For 8 crystals of four elements I calculated the mean nearest-neighbour distance, transverse speed of sound and density with PET-MAD-S 1.6, running the calculations in UPET. The table lists the results.

| crystal | structure | mean nearest-neighbour distance (Å) | transverse speed of sound (km/s) | density (g/cm³) |
|---|---|---|---|---|
| Cs2Na2PBr | P4mm | 3.161 | 1.6 | 3.33 |
| Ba4HCl4F3 | I-42m | 2.844 | 2.0 | 4.42 |
| Nb12Al2GaSn | Fm-3 | 2.669 | 2.5 | 7.90 |
| BeCd3SeS3 | P3m1 | 2.414 | 1.7 | 4.64 |
| Ta2W2C3N | Fmm2 | 2.205 | 3.5 | 14.92 |
| SrTaNO2 | I4/mcm | 2.146 | 3.9 | 8.06 |
| Nb3VC2N2 | P-6m2 | 2.085 | 3.6 | 6.45 |
| NbV2CN2 | Amm2 | 2.043 | 4.6 | 6.48 |

The transverse speed of sound ranges from 1.6 km/s for Cs2Na2PBr up to 4.6 km/s for NbV2CN2. The mean nearest-neighbour distance and the transverse speed of sound tend to run against each other: where the mean nearest-neighbour distance is larger, the transverse speed of sound is mostly lower. Ba4HCl4F3 has a larger mean nearest-neighbour distance than BeCd3SeS3 (2.844 Å against 2.414 Å), yet its transverse speed of sound is higher (2.0 km/s against 1.7 km/s). Averaged over the 4 crystals that contain nitrogen, the transverse speed of sound is 3.9 km/s. For the rest it is 1.9 km/s.